Values of Debye temperature, volume per atom and minimum optical phonon frequency for 18 crystals of two elements are given below. They were calculated with LAMMPS at the MEAM level.

```
crystal            elastic Debye temperature (K)  volume per atom (Å³)  min. optical phonon at Γ (cm⁻¹)
Cu4Pt (Immm)                                 291                12.536                               81
Cu5Pt (P2/m)                                 298                12.487                               73
Ni4Pt3 (C2/m)                                306                12.825                               95
MnCo3 (Cmmm)                                 370                11.254                               41
CoCu3 (Cmcm)                                 378                11.758                              115
CoCu2 (C2/m)                                 383                11.706                              105
Ni2Cu3 (C2/m)                                404                11.438                              178
Ni3Pd (Pmmn)                                 406                12.077                              128
Ni7Pd (P2/m)                                 442                11.541                               98
FeNi4 (C2/m)                                 453                11.186                              149
Cr5Co (Cmmm)                                 472                11.636                               94
MnFe6 (C2/m)                                 472                11.817                              155
Co7Ni (Pmm2)                                 473                11.038                              156
Co5Ni (P2/m)                                 475                11.027                              133
Co2Ni5 (Immm)                                476                10.970                              100
CoNi2 (CdI2 type)                            483                10.971                              141
CoNi6 (C2/m)                                 484                10.953                              150
Cr5Ni (Cmmm)                                 574                11.745                              138
```

A larger volume per atom tends to go with a lower Debye temperature. This is a tendency, not a strict rule. MnFe6 and MnCo3 go against this tendency. MnFe6 has the larger volume per atom of the two (11.817 Å³ against 11.254 Å³). Yet its Debye temperature is higher: 472 K against 370 K. Cr5Ni has the highest Debye temperature in the table, at 574 K. Cu4Pt has the lowest, at 291 K.